### Effective hole mass, effective electron mass and band gap for a set of crystals of three elements

This table summarizes effective hole mass, effective electron mass and band gap of 11 crystals of three elements, as computed at the rev-vdW-DF2 level with Quantum ESPRESSO. Mean atomic masses follow directly from the chemical formulae and were not computed.

| crystal | hole mass (mₑ) | electron mass (mₑ) | band gap (eV) | mean atomic mass (u) |
|---|---|---|---|---|
| Zn3PbO4 (R3m) | 0.57 | 0.169 | 0.9 | 58.42 |
| ZnGeO2 (C2/m) | 0.87 | 0.210 | 0.8 | 42.50 |
| Sn8TeS7 (Cm) | 1.04 | 0.239 | 0.7 | 81.36 |
| GeSnS4 (P-3m1) | 0.89 | 0.390 | 0.5 | 53.26 |
| CdSn3O4 (P3m1) | 0.48 | 0.402 | 0.8 | 66.57 |
| ZrGeO3 (I4/m) | 1.67 | 0.458 | 2.0 | 42.37 |
| CaSnCl4 (P4/nmm) | 1.51 | 0.628 | 2.8 | 50.10 |
| WMoO4 (P-3m1) | 0.53 | 0.652 | 0.4 | 57.30 |
| MgSn7O8 (R3m) | 2.00 | 0.824 | 0.8 | 61.45 |
| SrSnO2 (P2_1/m) | 3.33 | 0.947 | 1.7 | 59.58 |
| CoBr2Cl (Cmcm) | 3.29 | 1.087 | 0.7 | 63.55 |

The largest effective electron mass in the table belongs to CoBr2Cl (1.087 mₑ), the smallest to Zn3PbO4 (0.169 mₑ). A larger effective electron mass mostly goes with a larger effective hole mass, though not in every case.

Compared with Sn8TeS7, WMoO4 has a larger effective electron mass (0.652 mₑ versus 0.239 mₑ) and yet a smaller effective hole mass (0.53 mₑ versus 1.04 mₑ). CdSn3O4 and ZnGeO2 also deviate from this trend. Although CdSn3O4 has the larger effective electron mass (0.402 mₑ against 0.210 mₑ for ZnGeO2), its effective hole mass is smaller, at 0.48 mₑ compared with 0.87 mₑ. A mean effective electron mass of 0.353 mₑ is found for the 3 crystals that contain germanium. The remaining crystals average 0.618 mₑ.